For each of 6 crystals that contain tellurium, the density and mean nearest-neighbour distance were calculated with r2SCAN+D3(BJ) using VASP and are given in the table below.

| crystal | structure | density (g/cm³) | mean nearest-neighbour distance (Å) |
|---|---|---|---|
| AsTe | zinc blende | 4.8 | 2.83 |
| Sc4Bi2Te8Se | Cm | 6.0 | 2.87 |
| Bi2Sb2Te3S3 | Cm | 6.5 | 2.91 |
| Bi3SbTe6 | R3m | 7.3 | 3.08 |
| Bi5SbTe7Se2 | P3m1 | 7.4 | 3.04 |
| Re4Te3Se5 | P3m1 | 9.3 | 2.56 |

The mean nearest-neighbour distance ranges from 2.56 Å for Re4Te3Se5 to 3.08 Å for Bi3SbTe6. No clear relation between the mean nearest-neighbour distance and the density is apparent in these data.

These calculations do not show whether all of these crystals can be made. Some exist only on paper.